# Table of maximum atomic spin moment and substitution energy for point defects in crystals that contain titanium

In VASP 6.6.1, we ran PBE+D3(BJ) calculations on 10 point defects in crystals that contain titanium. The table holds the resulting maximum atomic spin moment and substitution energy.

| crystal | crystal structure | defect | max. spin moment of an atom (μB) | substitution energy (eV) |
|---|---|---|---|---|
| ZrTiTe4 | P2/m | V-doped, cell of 24 atoms | 1.6 | 1.33 |
| LiTi3S6 | P-3m1 | V-doped, cell of 40 atoms | 1.5 | 1.45 |
| TiSnSe4 | P-3m1 | V-doped, +1% biaxial strain in the (0001) plane, cell of 24 atoms | 1.4 | 1.70 |
| TiSn2S6 | P-3m1 | V-doped, cell of 36 atoms | 1.0 | 1.83 |
| HfTiCl8 | P2 | V-doped, cell of 40 atoms | 1.0 | 2.35 |
| TiSnS4 | P-3m1 | V-doped, cell of 24 atoms | 1.0 | 1.76 |
| TiBr3 | P6_3/mcm | Hf-doped, cell of 24 atoms | 0.7 | -0.72 |
| TiVS4 | P-3m1 | Ga-doped, −2.4% biaxial strain in the (0001) plane, cell of 24 atoms | 0.3 | 2.61 |
| Hf2TiSe3S3 | P3m1 | Cl-doped, cell of 36 atoms | 0.3 | -0.90 |
| TiWTe2S2 | P-6m2 | Sb-doped, cell of 24 atoms | 0.1 | 0.32 |

If you sort the crystals by substitution energy, the maximum atomic spin moment column shows no clear pattern. If you split the table into the 6 crystals that contain sulfur and the rest, the mean maximum atomic spin moment is 0.7 μB for the first group and 1.2 μB for the second. The defects are neutral, and their energies are given for atoms exchanged with the pure elements.